Table of density, product of resistivity and mean free path, Drude plasma energy and mean nearest-neighbour distance for elemental crystals

The table lists the density, product of resistivity and mean free path, Drude plasma energy and mean nearest-neighbour distance of 10 elemental crystals. All values come from calculations with optB88-vdW in SIESTA 5.4.2.

```
crystal  structure  density (g/cm³)  resistivity × mean free path (×10⁻¹⁶ Ω m²)  Drude plasma energy (eV)  mean nearest-neighbour distance (Å)
Li             bcc             0.58                                         9.3                     6.777                                2.950
Na             bcc             1.07                                        13.8                     6.270                                3.591
Cd             hcp             8.52                                         9.4                     8.589                                3.077
Cu             fcc             9.02                                         6.7                     9.231                                2.548
Ru             hcp            12.03                                         4.6                     8.641                                2.670
Ta             bcc            16.56                                         4.2                     8.969                                2.867
Pt             fcc            20.53                                         3.6                     8.359                                2.815
Re             fcc            20.58                                         4.4                     9.652                                2.770
Ir             hcp            21.63                                         3.9                     9.156                                2.747
Ir             fcc            21.75                                         3.7                    10.465                                2.748
```

As a rule, the Drude plasma energy is higher where the density is higher, with some exceptions. One exception involves Pt and Cu. The density of Pt (20.53 g/cm³) exceeds that of Cu (9.02 g/cm³), while its Drude plasma energy (8.359 eV) is lower than that of Cu (9.231 eV). Averaged over the 3 crystals that have the bcc structure, the Drude plasma energy is 7.339 eV. The remaining crystals average 9.156 eV.